## Calculated maximum atomic spin moment and band gap for sheets that contain sulfur

Listed here are the maximum atomic spin moment and band gap of 10 sheets that contain sulfur. All values were obtained from LDA calculations run in CP2K. Prior to these calculations, the geometries were relaxed using another method, rev-vdW-DF2.

```
crystal,form,max. spin moment of an atom (μB),band gap (eV)
MnPS3,2 layers,4.64,0.00
CrBiS2Br2,single layer,3.33,0.00
TiMnS2Br2,single layer,4.19,0.00
MnBi2Te2S2,2 layers,4.61,0.00
CrCoS2Br2,single layer,0.00,0.00
MnCrP2S6,single layer,4.27,0.00
CrSBr,single layer,3.20,0.28
CrPS4,2 layers,3.11,0.50
MnBi2S4,single layer,4.65,0.74
MnSnP2S6,single layer,4.58,1.16
```

The largest maximum atomic spin moment in the table is found for MnBi2S4 (4.65 μB), and the smallest maximum atomic spin moment for CrCoS2Br2 (0.00 μB). Within this table, band gap cannot be predicted from maximum atomic spin moment in any evident way. A mean maximum atomic spin moment of 4.49 μB is obtained for the 6 crystals that contain manganese, compared with 2.41 μB for the others.